### Computed maximum zone-centre phonon frequency without LO shift, lattice parameter a and band gap for crystals of space group P-4m2 that contain selenium

The table lists 8 crystals of space group P-4m2 that contain selenium with their maximum zone-centre phonon frequency without LO shift, lattice parameter a and band gap. All values were calculated with PBE in CP2K.

```
crystal   max. phonon at Γ, no LO shift (cm⁻¹)   a (Å)  band gap (eV)
ZnCdSe2                                 174.84  4.2145          0.668
ZrSnSe4                                 221.63  4.6540          0.000
ZrHf3Se8                                229.84  4.6158          0.210
HfSiSe4                                 247.36  4.4492          0.000
CdPbSe2                                 148.70  4.6002          0.713
Pb2TeSe                                 117.75  5.0469          0.302
LuTaSe4                                 218.56  4.5904          0.000
ZrHfSe4                                 225.79  4.6367          0.288
```

The band gap and the maximum zone-centre phonon frequency without LO shift tend to move in opposite directions. A larger band gap usually comes with a lower maximum zone-centre phonon frequency without LO shift. An exception to the trend: ZrHf3Se8 has a larger band gap than ZrSnSe4 (0.210 eV against 0.000 eV), but a higher maximum zone-centre phonon frequency without LO shift (229.84 cm⁻¹ against 221.63 cm⁻¹).